What you see in the table are the density and volume per atom of 10 crystals of two elements, calculated with PBE using VASP. The mean atomic mass is just the formula's atomic masses averaged, so it is not an output of the calculations.

```json
[
  {"crystal": "Be2S", "structure": "P4bm", "density (g/cm³)": 1.5, "mean atomic mass (u)": 16.7, "volume per atom (Å³)": 18.58},
  {"crystal": "ScAl3", "structure": "Immm", "density (g/cm³)": 2.0, "mean atomic mass (u)": 31.5, "volume per atom (Å³)": 26.71},
  {"crystal": "MgO", "structure": "P-6m2", "density (g/cm³)": 2.8, "mean atomic mass (u)": 20.2, "volume per atom (Å³)": 11.93},
  {"crystal": "Ga3Se", "structure": "P-31m", "density (g/cm³)": 5.4, "mean atomic mass (u)": 72.0, "volume per atom (Å³)": 22.34},
  {"crystal": "Sb2As3", "structure": "R-3c", "density (g/cm³)": 5.6, "mean atomic mass (u)": 93.7, "volume per atom (Å³)": 27.89},
  {"crystal": "GaAs2", "structure": "P4/mmm", "density (g/cm³)": 5.6, "mean atomic mass (u)": 73.2, "volume per atom (Å³)": 21.73},
  {"crystal": "TaSi2", "structure": "P6_3/mmc", "density (g/cm³)": 8.6, "mean atomic mass (u)": 79.0, "volume per atom (Å³)": 15.35},
  {"crystal": "BaTa3", "structure": "P6_3/mmc", "density (g/cm³)": 10.4, "mean atomic mass (u)": 170.0, "volume per atom (Å³)": 27.04},
  {"crystal": "PtAs", "structure": "P4/mmm", "density (g/cm³)": 13.4, "mean atomic mass (u)": 135.0, "volume per atom (Å³)": 16.72},
  {"crystal": "Ta2Tl", "structure": "antifluorite", "density (g/cm³)": 13.7, "mean atomic mass (u)": 188.8, "volume per atom (Å³)": 22.81}
]
```

- Roughly speaking, the crystals that have the higher mean atomic mass are also the ones with the higher density, though there are exceptions.
- Not every pair fits. For ScAl3 the mean atomic mass is 31.5 u and for MgO it is 20.2 u, so ScAl3 is ahead there. Its density, however, is lower: 2.0 g/cm³ for ScAl3, 2.8 g/cm³ for MgO.
- Here ScAl3 has heavier atoms than MgO and is still less dense. The explanation is the volume: each atom of ScAl3 takes 26.71 Å³, each atom of MgO only 11.93 Å³. Density is mean atomic mass divided by volume per atom, so nothing else is needed.
- If we split the table, the 3 crystals that contain tantalum average 10.9 g/cm³ in density, and the others average 5.2 g/cm³.